The density of states near the Fermi level and Fermi velocity shown in the table for 9 crystals that contain zirconium are not measured but computed, using MS2 as implemented in GPAW. It should be kept in mind that the geometries come from a prior relaxation with PBEsol. While the other values are calculated, the mean atomic mass simply follows from the chemical formula of each crystal.

```
crystal   structure  DOS within 0.2 eV of the Fermi level (states/eV per atom)  mean Fermi velocity (×10⁵ m/s)  mean atomic mass (u)
ZrCu      CsCl type                                                       1.38                            2.90                    77
ZrHf        WC type                                                       0.81                            3.64                   135
Zr2Cu        I4/mmm                                                       0.56                            4.19                    82
ZrVC2        P4/mmm                                                       0.45                            4.24                    42
MgZrInRu       P4mm                                                       0.50                            4.34                    83
ZrTaGe2        Pmm2                                                       0.44                            5.96                   104
ZrCrN2       P4/mmm                                                       0.32                            6.22                    43
ZrRu      CsCl type                                                       0.26                            8.05                    96
ZrN       rock salt                                                       0.32                           10.49                    53
```

ZrN stands out with a Fermi velocity of 10.49 ×10⁵ m/s, the highest in the table, while the Fermi velocity of ZrCu, at 2.90 ×10⁵ m/s, is the lowest. If we order the crystals by density of states near the Fermi level, we see that those with a higher density of states near the Fermi level mostly have a lower Fermi velocity, though not in every case. Compare MgZrInRu with ZrVC2: MgZrInRu has the higher density of states near the Fermi level, 0.50 states/eV per atom against 0.45 states/eV per atom, while its Fermi velocity of 4.34 ×10⁵ m/s is higher than the 4.24 ×10⁵ m/s of ZrVC2.